The table lists the bulk modulus, volume per atom and shear modulus of 14 crystals of space group Fmm2, as calculated with PET-OMAD-S in UPET 0.3.1.

| crystal | bulk modulus (GPa) | volume per atom (Å³) | shear modulus (GPa) |
|---|---|---|---|
| Cs2Au2Br3Cl3 | 14.7 | 30.94 | 7 |
| Cs2Cu2Br3Cl3 | 15.9 | 27.63 | 9 |
| Cs2Ag2Br3Cl3 | 19.4 | 29.14 | 10 |
| Ca4Li4SbAs2P | 41.4 | 21.42 | 27 |
| Si2Ge2Sn3Pb | 51.0 | 28.20 | 20 |
| Al2Ga2Sb3As | 54.0 | 27.20 | 30 |
| Si3Ge2Sn2Pb | 56.3 | 26.17 | 26 |
| Zn2Cd2TeSeS2 | 57.4 | 24.74 | 21 |
| Si2GeSn | 61.4 | 25.25 | 28 |
| In8AsP7 | 63.4 | 25.74 | 31 |
| Si3Ge | 76.1 | 21.76 | 33 |
| Ga2In2AsN3 | 117.1 | 15.80 | 53 |
| CuPd5As2P2 | 123.1 | 17.39 | 21 |
| V3WSi2 | 206.0 | 13.25 | 116 |

The largest volume per atom in the table is found for Cs2Au2Br3Cl3 (30.94 Å³), the smallest for V3WSi2 (13.25 Å³). Where the bulk modulus is higher, the volume per atom is mostly smaller.

An exception is found in In8AsP7 and Ca4Li4SbAs2P: the bulk modulus of In8AsP7 is higher (63.4 GPa against 41.4 GPa), yet its volume per atom is larger (25.74 Å³ against 21.42 Å³). A mean volume per atom of 29.24 Å³ is found for the 3 crystals that contain chlorine, compared with 22.45 Å³ for the rest.